This table holds 7 crystals of space group I-42m. Each row gives the lattice parameter a and band gap, calculated with vdW-DF-cx in SIESTA 5.4.2.

```json
[
  {"crystal": "SrCaPb2O6", "a (Å)": 5.83, "band gap (eV)": 0.000},
  {"crystal": "K3TaO8", "a (Å)": 6.84, "band gap (eV)": 2.987},
  {"crystal": "Cs3TaO8", "a (Å)": 7.39, "band gap (eV)": 3.042},
  {"crystal": "Cu2ZnSnS4", "a (Å)": 5.42, "band gap (eV)": 0.000},
  {"crystal": "Rb3TaO8", "a (Å)": 7.10, "band gap (eV)": 2.998},
  {"crystal": "LiZr4CuSb6", "a (Å)": 5.60, "band gap (eV)": 0.000},
  {"crystal": "TiZnCu2Se4", "a (Å)": 5.67, "band gap (eV)": 0.459}
]
```

The band gap and the lattice parameter a tend to rise together. A larger band gap usually goes with a larger lattice parameter a. An exception is TiZnCu2Se4 against SrCaPb2O6. Its band gap is larger (0.459 eV against 0.000 eV), yet its lattice parameter a is smaller (5.67 Å against 5.83 Å). The mean lattice parameter a is 7.11 Å for the 3 crystals that contain tantalum and 5.63 Å for all others.